Computed density, volume per atom, Young's modulus and Poisson's ratio, crystals that contain zirconium

This table holds the density, volume per atom, Young's modulus and Poisson's ratio of 7 crystals that contain zirconium, calculated with SevenNet-0+D3(BJ) in SevenNet.

```
crystal             density (g/cm³)  volume per atom (Å³)  Young's modulus (GPa)  Poisson's ratio
ZrHf2TiCl16 (P1)               3.39                  26.1                  16.99             0.27
ZrHfSe4 (P2/m)                 6.70                  24.2                  48.65             0.27
ZrTi3S4O4 (Cm)                 3.17                  18.6                  38.78             0.28
ZrAl2PbO6 (P4/mmm)             7.21                  10.3                 268.17             0.29
ZrTiSe2S2 (P3m1)               4.77                  20.9                  52.30             0.31
Zr2SiSnO8 (Imm2)               5.47                  11.6                 213.38             0.32
MgZrTa2O8 (Cm)                 6.60                  12.7                  86.13             0.35
```

Sorting by Poisson's ratio roughly sorts by Young's modulus too, since higher Poisson's ratios tend to come with higher Young's moduli. I note MgZrTa2O8 against ZrAl2PbO6 as an exception: the Poisson's ratio is 0.35 vs. 0.29, so the Poisson's ratio of MgZrTa2O8 is higher, while its Young's modulus, 86.13 GPa, is lower than the 268.17 GPa I get for ZrAl2PbO6. Averaged over the 4 crystals that contain oxygen, the Poisson's ratio is 0.31. For the rest it is 0.28.